## Calculated elastic constant C44, bulk modulus and density of states near the Fermi level for crystals that contain lanthanum

The table below lists elastic constant C44, bulk modulus and density of states near the Fermi level for 16 crystals that contain lanthanum, calculated with PBE in CP2K. Mean atomic mass is taken from the formula and is not an output of the calculations.

| crystal | structure | mean atomic mass (u) | C44 (GPa) | bulk modulus (GPa) | DOS within 0.2 eV of the Fermi level (states/eV per atom) |
|---|---|---|---|---|---|
| LaPd2Sn | P4/mmm | 117.6 | 12.74 | 84.00 | 0.540 |
| LaPt2Sn | P4/mmm | 161.9 | 19.97 | 100.75 | 0.482 |
| La3PbC | Pm-3m | 127.2 | 35.48 | 60.37 | 0.497 |
| La3Sn | Cu3Au type | 133.9 | 27.55 | 41.74 | 1.246 |
| LaSnPb2 | P4/mmm | 168.0 | 25.56 | 48.75 | 0.627 |
| LaAgBiSb | P4/nmm | 144.4 | 31.13 | 58.22 | 0.307 |
| LaBi | rock salt | 173.9 | 17.03 | 48.67 | 0.155 |
| LaIn2Sn | P4/mmm | 121.8 | 26.75 | 50.83 | 0.487 |
| LaMoGe3 | P6_3/mmc | 90.5 | 65.68 | 103.55 | 0.393 |
| LaC2 | I4/mmm | 54.3 | 9.17 | 95.51 | 0.313 |
| LaH2 | fluorite | 47.0 | 48.52 | 68.18 | 0.295 |
| LaYMgOs | F-43m | 110.6 | 15.64 | 74.01 | 0.684 |
| LaSb | rock salt | 130.3 | 19.10 | 53.45 | 0.149 |
| LaNi2PbS6 | Fm-3m | 65.6 | 10.90 | 87.53 | 0.695 |
| LaTi2S4I | P4/mmm | 61.2 | 15.79 | 55.81 | 0.623 |
| LaSn3 | Cu3Au type | 123.8 | 31.95 | 53.13 | 0.563 |

No clear link between elastic constant C44 and density of states near the Fermi level appears in these data. At the top of the elastic constant C44 range is LaMoGe3 with 65.68 GPa. At the bottom is LaC2 with 9.17 GPa. The calculations do not establish that all listed crystals can be made. Some exist only on paper.